**Data on films with (100) faces: work function, density of states near the Fermi level, mean nearest-neighbour distance and surface energy**

The table below lists the work function, density of states near the Fermi level, mean nearest-neighbour distance and surface energy of 9 films with (100) faces, calculated with PBEsol in GPAW.

| crystal | crystal structure | film | work function (eV) | DOS within 0.2 eV of the Fermi level (states/eV per atom) | mean nearest-neighbour distance (Å) | surface energy (J/m²) |
|---|---|---|---|---|---|---|
| GaPt2Sb(100) | Pmn2_1 | 5.7 Å | 4.824 | 0.564 | 2.5280 | 1.2 |
| TiNb(100) | Cmmm | 9.7 Å | 3.542 | 1.434 | 2.7243 | 2.2 |
| Ge3C(100) | P-4m2 | 12.7 Å | 4.437 | 0.159 | 2.1436 | 0.7 |
| ZnAl4Ni(100) | I422 | 15.1 Å | 4.327 | 0.385 | 2.4592 | 1.3 |
| FeNi(100) | P4/nmm | 4.9 Å | 4.463 | 1.389 | 2.4039 | 2.9 |
| LaAl3Au(100) | I4mm | 6.5 Å | 3.967 | 0.609 | 2.6951 | 1.4 |
| TiGeSb(100) | P4/nmm | 7.4 Å | 4.237 | 0.750 | 2.6775 | 1.4 |
| CeRu2Si2(100) | I4/mmm | 6.2 Å | 4.186 | 1.509 | 2.5004 | 2.3 |
| VO2(100) | P4_2/mnm | 4.5 Å | 5.445 | 0.388 | 1.7913 | 0.8 |

Crystals with a larger work function mostly have a smaller mean nearest-neighbour distance. Compared with Ge3C(100), GaPt2Sb(100) has the larger work function (4.824 eV against 4.437 eV), but its mean nearest-neighbour distance, 2.5280 Å, is larger than the 2.1436 Å of Ge3C(100). The mean nearest-neighbour distance ranges from 1.7913 Å for VO2(100) to 2.7243 Å for TiNb(100).